## Crystals of space group Cm and their volume per atom, density and formation energy

We look at the volume per atom, density and formation energy of 10 crystals of space group Cm. The numbers are calculated, not measured. The method is PET-OMAD-S, and the program is UPET 0.3.1. The column for mean atomic mass comes from the chemical formula alone.

```
crystal,volume per atom (Å³),density (g/cm³),formation energy (eV/atom),mean atomic mass (u)
Y2AlGa2N5,11.87,5.79,-0.96,41
Zn2Cd3HgSe6,26.22,6.03,-0.52,95
B6AsP5,11.87,3.44,-0.36,25
Ta5Sb3As,19.87,12.49,-0.29,149
AlGa3B2P6,16.93,3.63,-0.28,37
Al3Sb2P,25.82,3.81,-0.23,59
Al2InSb2As,28.49,4.73,-0.17,81
SiGe3,21.96,4.65,0.01,61
In3B3As2P4,18.72,4.81,0.12,54
Si7Ge3C4,14.02,3.91,0.14,33
```

In this table, knowing the density of a crystal tells us little about its formation energy. Of all crystals in the table, Si7Ge3C4 has the highest formation energy, at 0.14 eV/atom. The lowest formation energy belongs to Y2AlGa2N5, at −0.96 eV/atom.